### Calculated outward shift of the neighbours and maximum gap near the Fermi level for point defects in crystals that contain antimony

Using PBEsol in Quantum ESPRESSO, the outward shift of the neighbours and maximum gap near the Fermi level were calculated for 10 point defects in crystals that contain antimony, and the results are tabulated below.

| crystal | crystal structure | defect | mean outward shift of neighbours (Å) | max. gap near the Fermi level (eV) |
|---|---|---|---|---|
| Ca4SbPO | I4mm | Ca vacancy (6-fold site), cell of 34 atoms | 0.53 | 1.3 |
| Al8SbAs7 | Pm | Sb-on-As antisite (site 6 of 7), cell of 32 atoms | 0.14 | 1.1 |
| Cs2SbCl6 | I4_1/amd | Cs vacancy, cell of 35 atoms | 0.07 | 2.9 |
| ScPdSb | Imm2 | Sb-on-Sc antisite, +0.75% biaxial strain in the (110) plane, cell of 24 atoms | 0.03 | 0.3 |
| TaSbO5 | Pm | Sb-on-Ta antisite, cell of 28 atoms | 0.01 | 1.0 |
| LiSbSe2 | R-3m | Se vacancy, cell of 27 atoms | -0.02 | 0.7 |
| B5SbAs4 | R3m | B vacancy (site 3 of 5), cell of 29 atoms | -0.05 | 0.2 |
| InAlSb2 | P3m1 | Al-on-Sb antisite (next to 1 Al and 3 In), cell of 36 atoms | -0.12 | 0.2 |
| Al3SbAs2 | P3m1 | Al vacancy (next to 4 As), cell of 23 atoms | -0.19 | 0.8 |
| GaAlSb2 | Pm | Al vacancy (site 1 of 3), cell of 23 atoms | -0.30 | 0.3 |

The outward shift of the neighbours of the Ca vacancy in Ca4SbPO is the largest in the table, at 0.53 Å, and that of the Al vacancy in GaAlSb2 the smallest, at -0.30 Å. On the whole, the outward shift of the neighbours rises with the maximum gap near the Fermi level. Compare the Al vacancy in Al3SbAs2 with the Sb-on-Sc antisite in ScPdSb: the maximum gap near the Fermi level is 0.8 eV against 0.3 eV, so larger for the Al vacancy in Al3SbAs2, while the outward shift of the neighbours of the Al vacancy in Al3SbAs2 is smaller, -0.19 Å against 0.03 Å. Another exception is the Al vacancy in GaAlSb2. Although it has a larger maximum gap near the Fermi level than the B vacancy in B5SbAs4 (0.3 eV compared with 0.2 eV), its outward shift of the neighbours of -0.30 Å is smaller than the -0.05 Å found for the B vacancy in B5SbAs4.